The densities of states near the Fermi level in this table belong to 9 crystals of space group Imm2 and result from calculations with r2SCAN in the unnamed plane-wave code. All calculations use geometries relaxed beforehand with PBEsol. The formula alone fixes the mean atomic mass, so this column does not come from the calculations.

| crystal | DOS within 0.2 eV of the Fermi level (states/eV per atom) | mean atomic mass (u) |
|---|---|---|
| TiMo3N2 | 0.349 | 60.6 |
| FeCoS2 | 0.602 | 44.7 |
| CoNiMoSi6 | 0.251 | 42.5 |
| Zr2Ti2VN5 | 0.418 | 39.9 |
| FeCoNiSi6 | 0.371 | 38.0 |
| InB2PN2 | 0.080 | 32.6 |
| NbSi4C5 | 0.210 | 26.5 |
| GaB2PN2 | 0.109 | 25.1 |
| AlB2PN2 | 0.091 | 17.9 |

The density of states near the Fermi level is highest for FeCoS2, at 0.602 states/eV per atom, and lowest for InB2PN2, at 0.080 states/eV per atom. In general, a higher mean atomic mass goes with a higher density of states near the Fermi level in this table. TiMo3N2 and Zr2Ti2VN5 go against the tendency. The mean atomic mass of TiMo3N2 is higher (60.6 u, compared with 39.9 u), and still its density of states near the Fermi level is lower: 0.349 states/eV per atom compared with 0.418 states/eV per atom. If you average the density of states near the Fermi level over the 3 crystals that contain boron, you get 0.093 states/eV per atom. For the remaining crystals you get 0.367 states/eV per atom. Only one element changes in AlB2PN2 0.091 states/eV per atom, GaB2PN2 0.109 states/eV per atom, InB2PN2 0.080 states/eV per atom, moving down its group, yet the density of states near the Fermi level goes up at some steps and down at others.